For 14 crystals of space group P2/m, the density and volume per atom were calculated with PET-OMat-S, using UPET 0.3.1, and are collected in the following table. The mean atomic mass is listed for reference. It follows from the formula and is not a result of the calculations.

| crystal | density (g/cm³) | mean atomic mass (u) | volume per atom (Å³) |
|---|---|---|---|
| Fe3Ag4Pd3Pt2 | 11.668 | 109.0 | 15.518 |
| FeCo5 | 8.809 | 58.4 | 11.012 |
| FeNi2 | 8.657 | 57.7 | 11.077 |
| HfNb5 | 9.418 | 107.2 | 18.897 |
| MgZnC2N4 | 3.173 | 21.2 | 11.103 |
| Ni3AuSn4 | 9.335 | 106.0 | 18.852 |
| HfNb2N3 | 9.977 | 67.7 | 11.271 |
| HfV7N8 | 7.297 | 40.4 | 9.204 |
| Nb2O5 | 4.367 | 38.0 | 14.439 |
| NbCrMo2N4 | 8.228 | 49.1 | 9.910 |
| CuAuPd | 13.379 | 122.3 | 15.181 |
| MnFe5 | 8.226 | 55.7 | 11.242 |
| ZnHgPb6Te8 | 7.575 | 158.1 | 34.664 |
| Sc4Fe3CoRh4 | 7.333 | 68.2 | 15.434 |

The volume per atom ranges from 9.204 Å³ for HfV7N8 to 34.664 Å³ for ZnHgPb6Te8. A tendency can be seen for the volume per atom to be larger where the mean atomic mass is higher.

An exception is seen with FeCo5 and Nb2O5: FeCo5 has the higher mean atomic mass (58.4 u against 38.0 u), yet its volume per atom (11.012 Å³) is smaller than that of Nb2O5 (14.439 Å³). Averaged over the 4 crystals that contain nitrogen, the volume per atom comes to 10.372 Å³. The other crystals give a mean of 16.632 Å³.